## Crystals of two elements: calculated mean nearest-neighbour distance and density

Calculated values of mean nearest-neighbour distance and density are reported here for 10 crystals of two elements. They were obtained with SevenNet at the SevenNet-0 level.

```json
[
  {"crystal": "IrSe2", "structure": "rutile", "mean nearest-neighbour distance (Å)": 2.4657, "density (g/cm³)": 9.32},
  {"crystal": "AgC", "structure": "P6_3/mmc", "mean nearest-neighbour distance (Å)": 1.9820, "density (g/cm³)": 6.73},
  {"crystal": "ZrSe2", "structure": "P4_2/nmc", "mean nearest-neighbour distance (Å)": 2.7874, "density (g/cm³)": 5.78},
  {"crystal": "Nb2O5", "structure": "P2/m", "mean nearest-neighbour distance (Å)": 1.9430, "density (g/cm³)": 4.37},
  {"crystal": "Al9Rh2", "structure": "P2_1/c", "mean nearest-neighbour distance (Å)": 2.5302, "density (g/cm³)": 4.16},
  {"crystal": "BaSi2", "structure": "P4_332", "mean nearest-neighbour distance (Å)": 2.7708, "density (g/cm³)": 4.15},
  {"crystal": "Si11Sn", "structure": "C222", "mean nearest-neighbour distance (Å)": 2.4954, "density (g/cm³)": 3.61},
  {"crystal": "LiBr", "structure": "rock salt", "mean nearest-neighbour distance (Å)": 2.7656, "density (g/cm³)": 3.41},
  {"crystal": "Li3In", "structure": "Cu3Au type", "mean nearest-neighbour distance (Å)": 2.9746, "density (g/cm³)": 3.03},
  {"crystal": "CaLi", "structure": "CsCl type", "mean nearest-neighbour distance (Å)": 3.4391, "density (g/cm³)": 1.25}
]
```

The values of mean nearest-neighbour distance span the interval between 1.9430 Å, for Nb2O5, and 3.4391 Å, for CaLi. The mean nearest-neighbour distance and the density are inversely correlated in this set: a larger mean nearest-neighbour distance is mostly accompanied by a lower density. ZrSe2 and Si11Sn depart from this trend: ZrSe2 has the larger mean nearest-neighbour distance (2.7874 Å against 2.4954 Å), yet its density is higher (5.78 g/cm³ against 3.61 g/cm³). A similar mean nearest-neighbour distance does not imply a similar density: IrSe2 and Si11Sn have a mean nearest-neighbour distance of 2.4657 Å and 2.4954 Å respectively, whereas their densities are 9.32 g/cm³ and 3.61 g/cm³.